# Films with (110) faces that contain iron: calculated density of states near the Fermi level and net spin moment per atom

This table lists 9 films with (110) faces that contain iron together with their density of states near the Fermi level and net spin moment per atom, each computed with PBE as implemented in VASP 6.6.1. The crystal structures had previously been relaxed with PBEsol.

```
crystal         crystal structure                     film  DOS within 0.2 eV of the Fermi level (states/eV per atom)  net moment per atom (μB)
Fe2CoMo(110)                    –   8 Å, Mo at the surface                                                        1.2                       1.3
Fe2RuPb(110)              Heusler                    8.7 Å                                                        1.1                       1.5
Fe3Ni2(110)                     –   8 Å, Fe at the surface                                                        1.1                       1.9
Fe(110)                         –  14 Å, Fe at the surface                                                        1.0                       2.3
Ga2Fe3Ru3(110)                  –   8 Å, Ru at the surface                                                        1.0                       0.9
FeCoNi2(110)                 Pmmm                    6.0 Å                                                        0.9                       1.4
Fe3Si(110)                  Fm-3m                    7.9 Å                                                        0.9                       1.4
Fe3Co5Ag2(110)                  –  10 Å, Ag at the surface                                                        0.8                       1.6
Al2Fe3Co5(110)                  –  10 Å, Al at the surface                                                        0.6                       1.4
```

The highest density of states near the Fermi level in the table belongs to Fe2CoMo(110) (1.2 states/eV per atom), and the lowest to Al2Fe3Co5(110) (0.6 states/eV per atom). No clear relationship between the net spin moment per atom and the density of states near the Fermi level emerges from this table.